Calculated effective hole mass and band gap are given here for 9 crystals that contain oxygen. The method is PBEsol, and the program is CP2K. The crystal structures had been relaxed beforehand with r2SCAN+rVV10.

```
crystal	structure	hole mass (mₑ)	band gap (eV)
WMo3O8	Pmm2	0.5	0.5
W3MoO8	P-6m2	0.5	0.3
Hg2MoO4	C2/c	0.5	1.5
Hg2WO4	C2/c	0.6	1.6
CrHg2O4	C2/c	0.6	0.7
TaPb2BiO6	Pmm2	1.3	1.2
Lu2Ge2O5	P-3m1	1.6	0.5
PdAs6H12O4	C2/m	1.6	1.0
WMoO6	Pm	1.7	1.4
```

Across this table, knowing the band gap of a crystal says little about its effective hole mass. The band gap ranges from 0.3 eV for W3MoO8 to 1.6 eV for Hg2WO4.